# Computed density, volume per atom and formation energy in crystals of space group P-6

For 6 crystals of space group P-6, the density, volume per atom and formation energy were calculated with MACE-MPA-0, using MACE. The values are collected below. Some of these crystals exist only on paper. Calculations like these do not show which of them can be made.

```
crystal	density (g/cm³)	volume per atom (Å³)	formation energy (eV/atom)
LaCeCl6	3.8	27.028	-2.479
TaMoN2	11.6	10.935	-0.594
Zr2Ru2AsP	8.5	16.024	-0.976
Hf2Ru2AsP	11.8	15.659	-0.936
LaYCl6	3.5	26.036	-2.458
Ti2Ru2AsP	7.7	14.471	-0.868
```

Of the crystals in the table, LaCeCl6 has the largest volume per atom, 27.028 Å³, and TaMoN2 the smallest, 10.935 Å³. Ranking the crystals by volume per atom gives their ranking by formation energy in reverse, exactly.